## Computed volume per atom and formation energy for crystals of space group Pm-3m

For 8 crystals of space group Pm-3m, we calculated volume per atom and formation energy with RPBE in VASP. The results are in the table. Unlike the other columns, the mean atomic mass follows directly from the formula.

```
crystal  volume per atom (Å³)  formation energy (eV/atom)  mean atomic mass (u)
Al3NiN                 12.243                     -0.1403                    31
Nb4C3N                 11.485                     -0.5719                    53
HfTa3C4                11.659                     -0.7457                    96
HfNb3N4                11.357                     -0.9218                    64
Ti4C3N                 10.210                     -1.0642                    30
ScAl3N4                 9.552                     -1.0673                    23
Hf3NbN4                11.693                     -1.3536                    86
Sc3AlN4                11.146                     -1.4407                    27
```

Crystals with a larger volume per atom mostly have a higher mean atomic mass as well. Al3NiN is an exception. Its volume per atom is larger than that of HfTa3C4 (12.243 Å³ against 11.659 Å³), but its mean atomic mass is lower (31 u against 96 u).